## Crystals that contain oxygen and their band gap, formation energy and effective electron mass

So far, 7 crystals that contain oxygen have been calculated with PBEsol in GPAW, and their band gap, formation energy and effective electron mass are listed in the table.

```
crystal                 band gap (eV)  formation energy (eV/atom)  electron mass (mₑ)
CuBiO2 (Pnma)                     0.5                       -0.73                 0.8
Ba4ZrHfPb2O12 (I4/mmm)            0.6                       -2.58                 0.2
Cu8SeSO2 (F-43m)                  1.2                       -0.13                 0.2
CaTa4Sn3O14 (R-3m)                1.2                       -2.46                 0.9
ZrHf2SnO8 (P-4m2)                 2.6                       -3.04                 0.4
CaZrTa2O8 (C2)                    3.5                       -3.12                 1.1
BaHfP2O8 (P-3m1)                  4.4                       -2.88                 0.7
```

In general, the band gap is smaller where the formation energy is higher, with some exceptions. Against this trend, Cu8SeSO2 has a higher formation energy than Ba4ZrHfPb2O12 (-0.13 eV/atom and -2.58 eV/atom), but its band gap of 1.2 eV is larger than the 0.6 eV of Ba4ZrHfPb2O12.

Averaged over the 3 crystals that contain zirconium, the formation energy is -2.91 eV/atom, compared with -1.55 eV/atom for all others. For formation energy, the range runs from -3.12 eV/atom for CaZrTa2O8 up to -0.13 eV/atom for Cu8SeSO2.